**Crystals of space group P-6m2 and their calculated density of states near the Fermi level, formation energy and mean nearest-neighbour distance**

For 8 crystals of space group P-6m2, the density of states near the Fermi level, formation energy and mean nearest-neighbour distance given below were obtained from r2SCAN+rVV10 calculations performed with the unnamed plane-wave code.

| crystal | DOS within 0.2 eV of the Fermi level (states/eV per atom) | formation energy (eV/atom) | mean nearest-neighbour distance (Å) |
|---|---|---|---|
| Al2IN | 0.155 | −0.3261 | 2.3986 |
| Pt4SiGe | 0.400 | −0.3148 | 2.5189 |
| InAu4 | 0.279 | 0.0172 | 2.8769 |
| Al2BrN | 0.094 | −0.6159 | 2.2227 |
| NiRu5 | 0.915 | 0.0635 | 2.5814 |
| CdSnO2 | 0.207 | −1.1697 | 2.1031 |
| TaReS4 | 0.637 | −0.8681 | 2.4240 |
| Pt2SeS | 0.513 | −0.0205 | 2.5942 |

Crystals with a larger mean nearest-neighbour distance tend to have a higher formation energy as well. An exception is InAu4: its mean nearest-neighbour distance (2.8769 Å) is larger than that of NiRu5 (2.5814 Å), yet its formation energy (0.0172 eV/atom) is lower than that of NiRu5 (0.0635 eV/atom).